Point defects in crystals that contain indium: maximum atomic spin moment and gap between filled and empty levels

The table lists maximum atomic spin moment and gap between filled and empty levels for 8 point defects in crystals that contain indium, calculated with PBE in Quantum ESPRESSO 7.5. Structures were relaxed beforehand with PBEsol.

| crystal | crystal structure | defect | max. spin moment of an atom (μB) | gap between filled and empty levels (eV) |
|---|---|---|---|---|
| InAlN2 | I-42d | Hg-doped, cell of 40 atoms | 0.119 | 0.000 |
| ScAl2InN4 | I-4 | 25% Cd, −1% biaxial strain in the (001) plane | 0.157 | 0.000 |
| Al2GaInN4 | Pm | Hg-doped, cell of 32 atoms | 0.158 | 0.000 |
| ScGa2InO6 | P-3m1 | Cd-doped, cell of 30 atoms | 0.219 | 0.069 |
| In2S3 | Cc | 25% Mg | 0.362 | 0.365 |
| Al2GaInO6 | R3 | Ga vacancy, cell of 39 atoms | 0.377 | 0.000 |
| YAl2InN4 | P-42m | 25% C | 0.451 | 0.435 |
| ScAl3In2N6 | P31m | In vacancy, cell of 35 atoms | 0.500 | 0.542 |

Crystals with a larger maximum atomic spin moment mostly have a larger gap between filled and empty levels as well. Counterexample: the Ga vacancy in Al2GaInO6, maximum atomic spin moment 0.377 μB, gap between filled and empty levels 0.000 eV, against Cd-doped ScGa2InO6, maximum atomic spin moment 0.219 μB, gap between filled and empty levels 0.069 eV. The maximum atomic spin moment is larger for the Ga vacancy in Al2GaInO6, the gap between filled and empty levels smaller. Mean gap between filled and empty levels: 0.023 eV for the 3 entries that contain gallium, 0.268 eV for the rest.